The table below lists the substitution energy and distance to the site's neighbours of 9 molybdenum-doped crystals, all calculated with MACE-MPA-0 in MACE.

```
crystal,crystal structure,defect,substitution energy (eV),mean distance to neighbours (Å)
Zr3TiN4,Pm-3m,"Mo-doped, cell of 32 atoms",2.4,2.325
ZrHf3C4,R-3m,"Mo-doped, cell of 32 atoms",2.3,2.282
TaNbN2,Cmc2_1,"Mo-doped, cell of 32 atoms",1.6,2.242
TaVC2,R-3m,"Mo-doped, cell of 28 atoms",1.3,2.196
LaOs4As12,Im-3,"Mo-doped, cell of 34 atoms",1.1,2.517
TaCr2,cubic Laves,"Mo-doped, cell of 24 atoms",0.3,2.520
Fe,bcc,"Mo-doped, cell of 32 atoms",0.2,2.512
Cu3PSe4,I-42m,"Mo-doped, cell of 40 atoms",-0.2,2.398
TaW3Si8,P4/mmm,"Mo-doped, cell of 24 atoms",-0.3,2.644
```

The largest distance to the site's neighbours in the table belongs to Mo-doped TaW3Si8 (2.644 Å), the smallest distance to the site's neighbours to Mo-doped TaVC2 (2.196 Å). On the whole, the substitution energy and the distance to the site's neighbours move in opposite directions: a higher substitution energy tends to come with a smaller distance to the site's neighbours. Mo-doped Zr3TiN4 and Mo-doped TaVC2 do not follow this. The substitution energy of Mo-doped Zr3TiN4 is higher (2.4 eV versus 1.3 eV), but its distance to the site's neighbours of 2.325 Å is larger than the 2.196 Å of Mo-doped TaVC2. The defect energies refer to neutral defects, with atoms taken from or given to the pure elements.